Each row is one of 11 crystals that contain barium. The columns hold the effective hole mass, band gap and effective electron mass. We calculated them in GPAW 26.7.0 with PBE+D3(BJ).

| crystal | structure | hole mass (mₑ) | band gap (eV) | electron mass (mₑ) |
|---|---|---|---|---|
| Ba2SnPbF8 | P4mm | 1.96 | 3.44 | 0.64 |
| BaO | P4/nmm | 1.67 | 3.31 | 0.41 |
| BaO | rock salt | 1.03 | 2.03 | 0.48 |
| BaSrO2 | P4/mmm | 0.90 | 2.23 | 0.50 |
| BaZrI2O2 | P4mm | 0.71 | 1.00 | 0.68 |
| BaS | rock salt | 0.55 | 2.12 | 0.43 |
| BaAuTeF | P4/nmm | 0.40 | 0.74 | 0.35 |
| BaMg2P2 | P-3m1 | 0.34 | 1.11 | 0.39 |
| BaMg2As2 | P-3m1 | 0.27 | 1.04 | 0.36 |
| BaMg2Sb2 | P-3m1 | 0.23 | 0.82 | 0.32 |
| BaLiBi | P-62m | 0.15 | 0.50 | 0.22 |

The largest band gap belongs to Ba2SnPbF8 (3.44 eV). The smallest band gap belongs to BaLiBi (0.50 eV). Compare the effective hole mass with the band gap. On the whole, a larger effective hole mass comes with a larger band gap. Take BaZrI2O2 and BaMg2P2. The effective hole mass of BaZrI2O2 is larger, 0.71 mₑ against 0.34 mₑ. But its band gap is smaller, 1.00 eV against 1.11 eV. BaAuTeF and BaMg2As2 are another exception. BaAuTeF has the larger effective hole mass (0.40 mₑ against 0.27 mₑ). Yet its band gap is smaller: 0.74 eV against 1.04 eV. In the series BaMg2P2 1.11 eV, BaMg2As2 1.04 eV, BaMg2Sb2 0.82 eV, one element moves down its group. The band gap goes down every time. The mean band gap is 0.99 eV for the 3 crystals that contain magnesium. It is 1.92 eV for all the others.